Calculated effective electron mass and mean nearest-neighbour distance across crystals of four elements

The table below lists the effective electron mass and mean nearest-neighbour distance of 13 crystals of four elements, all calculated with r2SCAN in VASP.

```
crystal	structure	electron mass (mₑ)	mean nearest-neighbour distance (Å)
CsPbI2Br	P4/mmm	0.19	3.3247
GaB2SbAs2	I-4m2	0.20	2.2224
Ba2SrNb2O8	R-3m	0.45	2.0085
AlGaSbAs	I2_12_12_1	0.14	2.5172
Na6AgAuO2	Fm-3m	0.24	2.4685
Y3Sc2AlN6	P2/m	0.28	2.2712
Cs2Pb2I5Br	I4/mmm	0.18	3.3591
Al2In2BN5	I-4m2	0.22	1.9122
ZrHfAl4O10	Amm2	1.62	1.8793
SiGe2Sn3O12	P2	0.43	1.7598
SiGeSn2O8	Immm	0.26	1.8587
MgCdSeS	Pmm2	0.20	2.5124
LaLuSc2O6	P4/mmm	0.66	2.1629
```

Of all entries, Cs2Pb2I5Br has the largest mean nearest-neighbour distance at 3.3591 Å, and SiGe2Sn3O12 has the smallest mean nearest-neighbour distance at 1.7598 Å. A larger mean nearest-neighbour distance mostly comes with a smaller effective electron mass in this table, though not in every case. Counterexample: LaLuSc2O6, mean nearest-neighbour distance 2.1629 Å, effective electron mass 0.66 mₑ, against SiGeSn2O8, mean nearest-neighbour distance 1.8587 Å, effective electron mass 0.26 mₑ. The mean nearest-neighbour distance is larger for LaLuSc2O6, the effective electron mass larger. The mean nearest-neighbour distance of ZrHfAl4O10 is 1.8793 Å, almost the same as the 1.8587 Å of SiGeSn2O8. Their effective electron mass values are clearly apart, though, at 1.62 mₑ and 0.26 mₑ.